The following values of elastic constant C11, static permittivity and shear modulus for 14 crystals that contain silicon are calculated, not measured. The calculations used r2SCAN as implemented in the unnamed plane-wave code.

<table>
<tr><th>crystal</th><th>C11 (GPa)</th><th>static relative permittivity</th><th>shear modulus (GPa)</th></tr>
<tr><td>Si7GeC8 (P3m1)</td><td>512</td><td>10.02</td><td>196</td></tr>
<tr><td>Si5SnC6 (P3m1)</td><td>450</td><td>10.46</td><td>170</td></tr>
<tr><td>Mg2SiGeO6 (R3)</td><td>422</td><td>9.79</td><td>120</td></tr>
<tr><td>LuNbSiGeO8 (I-4m2)</td><td>391</td><td>15.49</td><td>97</td></tr>
<tr><td>TiSiC2 (R3m)</td><td>360</td><td>18.02</td><td>77</td></tr>
<tr><td>VCoSi (half-Heusler)</td><td>356</td><td>39.39</td><td>118</td></tr>
<tr><td>SiSnC2 (P3m1)</td><td>352</td><td>11.38</td><td>125</td></tr>
<tr><td>HfSiC2 (P3m1)</td><td>304</td><td>15.14</td><td>57</td></tr>
<tr><td>HfPtSi (half-Heusler)</td><td>247</td><td>17.85</td><td>73</td></tr>
<tr><td>Mg2SiSnN4 (I-4)</td><td>238</td><td>8.91</td><td>84</td></tr>
<tr><td>ZnSiP2 (I-42d)</td><td>149</td><td>11.22</td><td>60</td></tr>
<tr><td>ZnSiAs2 (I-42d)</td><td>122</td><td>12.62</td><td>49</td></tr>
<tr><td>MgSiAs2 (I-42d)</td><td>106</td><td>10.83</td><td>32</td></tr>
<tr><td>SiO2 (P4_12_12)</td><td>57</td><td>3.92</td><td>42</td></tr>
</table>

In this table there is no clear relation between the static permittivity and the elastic constant C11. Although the static permittivity is nearly equal for SiSnC2 and ZnSiP2 (11.38 against 11.22), their elastic constant C11 differs markedly: 352 GPa against 149 GPa.